## Computed formation energy and band gap for a set of crystals of space group Pm that contain sulfur

Calculated values (PBE, VASP) of the formation energy and band gap for 13 crystals of space group Pm that contain sulfur follow. The mean atomic mass column follows directly from each formula.

```
crystal,mean atomic mass (u),formation energy (eV/atom),band gap (eV)
Cd2SeSO8,38.7,-1.100,2.24
Zn7HgSe4S4,68.9,-0.660,1.01
Ta3NbS10,68.3,-0.625,0.00
Al4Te2SeS,59.3,-0.493,1.48
Zn6Be4Te6Se3S,73.1,-0.489,0.76
Ga4Te2SeS,80.6,-0.384,0.80
In4Te2SeS,103.2,-0.367,0.71
GaIn2Te2S2,88.4,-0.319,0.00
Zn2Hg2Te2SeS,112.3,-0.316,0.00
Zn4Hg4Te4SeS3,109.3,-0.309,0.00
GaTlTeS,108.4,-0.215,0.31
Ga2Au2SeS3,88.6,-0.166,0.00
Cu4AgAs3S4,59.6,-0.102,0.00
```

Where the formation energy is higher, the band gap is mostly smaller. Compare In4Te2SeS with Ta3NbS10: formation energy -0.367 eV/atom against -0.625 eV/atom, band gap 0.71 eV against 0.00 eV. The formation energy of In4Te2SeS is higher, yet its band gap is larger.

GaTlTeS and GaIn2Te2S2 also break the trend. GaTlTeS has the higher formation energy, -0.215 eV/atom against -0.319 eV/atom, yet its band gap is larger than that of GaIn2Te2S2, 0.31 eV against 0.00 eV. Down the group, formation energy rises at each step: Al4Te2SeS -0.493 eV/atom, Ga4Te2SeS -0.384 eV/atom, In4Te2SeS -0.367 eV/atom. Formation energy ranges from -1.100 eV/atom for Cd2SeSO8 to -0.102 eV/atom for Cu4AgAs3S4.